## Maximum atomic spin moment, maximum shift of a host atom and gap between filled and empty levels across hafnium vacancies

Here we have 10 hafnium vacancies, and the table gives their maximum atomic spin moment, maximum shift of a host atom and gap between filled and empty levels as we calculate them with r2SCAN in VASP 6.6.1.

\begin{tabular}{lrrrrr}
\hline
crystal & crystal structure & defect & max. spin moment of an atom (μB) & max. shift of a host atom (Å) & gap between filled and empty levels (eV) \\
\hline
HfTiO4 & I-4m2 & Hf vacancy, cell of 29 atoms & 1.149 & 0.433 & 0.26 \\
HfSiO4 & I4\_1/amd & Hf vacancy, cell of 35 atoms & 0.452 & 0.169 & 0.00 \\
ZrHfO4 & Pc & Hf vacancy, cell of 23 atoms & 0.734 & 0.908 & 0.36 \\
HfSiC2 & R3m & Hf vacancy, cell of 27 atoms & 0.402 & 0.214 & 0.00 \\
Hf2GeSnO8 & Pmmm & Hf vacancy (site 2 of 3), cell of 23 atoms & 0.532 & 0.194 & 0.00 \\
ZrHf2TiO8 & P-42m & Hf vacancy, cell of 23 atoms & 0.537 & 0.336 & 0.00 \\
Mg2Hf3O8 & P6\_3mc & Hf vacancy, cell of 25 atoms & 0.625 & 0.874 & 0.88 \\
ZrHf3O8 & P-42m & Hf vacancy (site 2 of 2), cell of 23 atoms & 0.674 & 0.268 & 1.00 \\
Hf2SiGeO8 & I-4 & Hf vacancy (site 1 of 2), cell of 23 atoms & 0.635 & 0.486 & 0.19 \\
HfO2 & P4\_2/nmc & Hf vacancy, cell of 23 atoms & 0.673 & 0.290 & 1.01 \\
\hline
\end{tabular}

The Hf vacancy in HfTiO4 has the largest maximum atomic spin moment in the table, 1.149 μB, and the Hf vacancy in HfSiC2 has the smallest, 0.402 μB. The table shows a clear tendency. Crystals whose gap between filled and empty levels is larger mostly have a maximum atomic spin moment that is larger too. Take the Hf vacancy in HfO2 and the Hf vacancy in HfTiO4. The gap between filled and empty levels of the Hf vacancy in HfO2 is larger, 1.01 eV against 0.26 eV, but its maximum atomic spin moment, 0.673 μB, is smaller than that of the Hf vacancy in HfTiO4, 1.149 μB. We get a mean maximum atomic spin moment of 0.496 μB for the 3 crystals that contain silicon and 0.703 μB for all the others.